Point defects in crystals that contain platinum and their outward shift of the neighbours and gap between filled and empty levels

Here are 10 point defects in crystals that contain platinum, and for each one we've got the outward shift of the neighbours and gap between filled and empty levels, computed with PBE using CP2K.

| crystal | crystal structure | defect | mean outward shift of neighbours (Å) | gap between filled and empty levels (eV) |
|---|---|---|---|---|
| YPtBi | half-Heusler | Bi vacancy, cell of 23 atoms | 0.097 | 0.0 |
| ZrPtSi | Pnma | Pt vacancy, cell of 23 atoms | −0.087 | 0.0 |
| KPt2Se3 | R-3m | K vacancy, cell of 23 atoms | −0.019 | 0.0 |
| Pt2TeSe3 | – | Se vacancy (site 1 of 3), sheet, cell of 23 atoms | −0.092 | 0.1 |
| PtS | P4_2/mmc | S-on-Pt antisite, −1% biaxial strain in the (001) plane, cell of 32 atoms | 0.028 | 0.3 |
| PtSe2 | – | Pt vacancy, sheet, cell of 35 atoms | −0.085 | 0.4 |
| Rb2PtBr6 | Fm-3m | Br vacancy, cell of 35 atoms | −0.028 | 0.4 |
| PtSnSeS3 | Ima2 | Se-on-S antisite (next to 2 Pt and 1 Sn), cell of 24 atoms | 0.020 | 0.5 |
| PdPtS4 | – | Pt vacancy, sheet, cell of 35 atoms | −0.352 | 0.5 |
| K2PtC2 | P-3m1 | Pt vacancy, cell of 29 atoms | −0.001 | 1.0 |

The range of outward shift of the neighbours runs from −0.352 Å for the Pt vacancy in PdPtS4 up to 0.097 Å for the Bi vacancy in YPtBi. If you try to line up outward shift of the neighbours against gap between filled and empty levels here, no pattern really shows up.